**Germanium vacancies: outward shift of the neighbours, maximum shift of a host atom and maximum gap near the Fermi level**

We calculated outward shift of the neighbours, maximum shift of a host atom and maximum gap near the Fermi level for 10 germanium vacancies with rVV10, running the unnamed code. The values follow.

\begin{tabular}{lrrrrr}
\hline
crystal & crystal structure & defect & mean outward shift of neighbours (Å) & max. shift of a host atom (Å) & max. gap near the Fermi level (eV) \\
\hline
Ge2BiSbTe5 & R3m & Ge vacancy (site 2 of 2), cell of 35 atoms & 0.031 & 0.37 & 0.4 \\
Ge2Sb2Te5 & P-3m1 & Ge vacancy, cell of 35 atoms & -0.019 & 0.36 & 0.5 \\
MgGe2Br6 & P-3m1 & Ge vacancy, cell of 35 atoms & -0.038 & 0.33 & 1.7 \\
Ge3SnTeSe3 & Pm & Ge vacancy (next to 2 Se and 1 Te), cell of 31 atoms & 0.076 & 0.31 & 0.4 \\
GeSe & Pnma & Ge vacancy, cell of 31 atoms & -0.076 & 0.28 & 0.9 \\
GeSnO2 & P4/nmm & Ge vacancy, cell of 31 atoms & 0.242 & 0.25 & 1.0 \\
Ge4Se3S & Pm & Ge vacancy (site 4 of 4), cell of 31 atoms & 0.049 & 0.24 & 0.9 \\
GeBi2Te4 & R3m & Ge vacancy, cell of 27 atoms & -0.042 & 0.20 & 0.3 \\
Ge3SnSe3S & Pm & Ge vacancy (next to 1 S and 2 Se), cell of 31 atoms & -0.032 & 0.19 & 0.9 \\
Ge4SnTe4Se & R3m & Ge vacancy (site 4 of 4), cell of 29 atoms & 0.029 & 0.17 & 0.8 \\
\hline
\end{tabular}

Maximum shift of a host atom and maximum gap near the Fermi level show no clear relation in this table.